This table shows the density of states near the Fermi level and maximum atomic spin moment of 8 point defects in crystals that contain silver. None of the values is measured: all were calculated in Quantum ESPRESSO 7.5 with PBE.

```
crystal     crystal structure                                            defect  DOS within 0.4 eV of the Fermi level (states/eV per atom)  max. spin moment of an atom (μB)
VAlAg2O4                P-3m1                  O interstitial, cell of 33 atoms                                                      0.228                               1.1
LiMg3Ag4                Im-3m                        Mn-doped, cell of 32 atoms                                                      0.356                               4.1
Ag                        fcc                                          6.25% Fe                                                      0.451                               3.1
Zn5Ni4Ag               P4/mmm                                            25% Fe                                                      0.452                               2.5
Al3CoAg2                 P3m1                        Cd-doped, cell of 24 atoms                                                      0.469                               0.7
Ni3Ag3Sn2               P-4m2                                          16.7% Fe                                                      0.592                               2.4
Ni4CuAgSn2               R-3m  25% Co, +1.6% biaxial strain in the (0001) plane                                                      0.738                               1.0
TiAg3              Cu3Au type                                            25% Hf                                                      1.538                               0.0
```

Crystals with a higher density of states near the Fermi level tend to have a smaller maximum atomic spin moment. Ag with 6.25% Fe and the O interstitial in VAlAg2O4 are one example that goes against this tendency. Ag with 6.25% Fe has the higher density of states near the Fermi level (0.451 states/eV per atom against 0.228 states/eV per atom), but its maximum atomic spin moment is larger: 3.1 μB against 1.1 μB. Of all the crystals listed, TiAg3 with 25% Hf has the highest density of states near the Fermi level, at 1.538 states/eV per atom. The lowest density of states near the Fermi level belongs to the O interstitial in VAlAg2O4, at 0.228 states/eV per atom.